The values in the following table are the densities of states near the Fermi level of 13 crystals of space group C2/m. I obtained them from PBEsol calculations carried out in Quantum ESPRESSO. Before these calculations I relaxed the crystal structures with a different method, PBE. The mean atomic mass in the table is not a result of the calculations. It follows directly from the formula.

```json
[
  {"crystal": "Ni2Pt", "mean atomic mass (u)": 104, "DOS within 0.2 eV of the Fermi level (states/eV per atom)": 1.61},
  {"crystal": "NiCu", "mean atomic mass (u)": 61, "DOS within 0.2 eV of the Fermi level (states/eV per atom)": 1.10},
  {"crystal": "NiCu2", "mean atomic mass (u)": 62, "DOS within 0.2 eV of the Fermi level (states/eV per atom)": 0.60},
  {"crystal": "Zr2Ti3N5", "mean atomic mass (u)": 40, "DOS within 0.2 eV of the Fermi level (states/eV per atom)": 0.42},
  {"crystal": "Ti3AlN4", "mean atomic mass (u)": 28, "DOS within 0.2 eV of the Fermi level (states/eV per atom)": 0.39},
  {"crystal": "Nb4SiCN2", "mean atomic mass (u)": 55, "DOS within 0.2 eV of the Fermi level (states/eV per atom)": 0.38},
  {"crystal": "ZrRuPb2O6", "mean atomic mass (u)": 70, "DOS within 0.2 eV of the Fermi level (states/eV per atom)": 0.30},
  {"crystal": "ScBP2", "mean atomic mass (u)": 29, "DOS within 0.2 eV of the Fermi level (states/eV per atom)": 0.28},
  {"crystal": "Sr2ZrRuO6", "mean atomic mass (u)": 46, "DOS within 0.2 eV of the Fermi level (states/eV per atom)": 0.27},
  {"crystal": "MgAg2", "mean atomic mass (u)": 80, "DOS within 0.2 eV of the Fermi level (states/eV per atom)": 0.27},
  {"crystal": "AlBP2", "mean atomic mass (u)": 25, "DOS within 0.2 eV of the Fermi level (states/eV per atom)": 0.26},
  {"crystal": "InBP2", "mean atomic mass (u)": 47, "DOS within 0.2 eV of the Fermi level (states/eV per atom)": 0.25},
  {"crystal": "MgZn2Hg2O5", "mean atomic mass (u)": 64, "DOS within 0.2 eV of the Fermi level (states/eV per atom)": 0.11}
]
```

I find no clear connection between density of states near the Fermi level and mean atomic mass among these crystals. I find the highest density of states near the Fermi level for Ni2Pt and the lowest for MgZn2Hg2O5, at 1.61 states/eV per atom and 0.11 states/eV per atom respectively. Among the crystals that contain nickel, 3 in all, the density of states near the Fermi level averages 1.10 states/eV per atom. The remaining crystals average 0.29 states/eV per atom.